Calculated formation energy and volume per atom of crystals of space group P6_3mc that contain carbon

Listed below are 9 crystals of space group P6_3mc that contain carbon with their formation energy and volume per atom. These are calculated values, obtained with SevenNet-l3i5 in SevenNet. The column for mean atomic mass requires no calculation, since it follows from the formula.

| crystal | mean atomic mass (u) | formation energy (eV/atom) | volume per atom (Å³) |
|---|---|---|---|
| SiC | 20.0 | −0.268 | 10.5 |
| TiSiC2 | 25.0 | −0.132 | 11.9 |
| CrRuCN | 44.8 | 0.149 | 9.7 |
| NbGaC2 | 46.7 | 0.290 | 13.2 |
| RuMoCN | 55.8 | 0.209 | 10.8 |
| WSiC2 | 59.0 | 0.222 | 11.5 |
| SiPbC2 | 64.8 | 0.842 | 14.0 |
| SnC | 65.4 | 0.746 | 16.4 |
| RuWCN | 77.7 | 0.240 | 10.4 |

The volume per atom is largest for SnC and smallest for CrRuCN, at 16.4 Å³ and 9.7 Å³. Crystals with a larger volume per atom tend, on the whole, to have a higher formation energy as well. An exception can be seen in TiSiC2, whose volume per atom (11.9 Å³) is larger than that of RuWCN (10.4 Å³), while its formation energy (−0.132 eV/atom) is lower than that of RuWCN (0.240 eV/atom). Please bear in mind that some of these crystals exist only on paper, and calculations of this kind cannot show whether all of them can be made.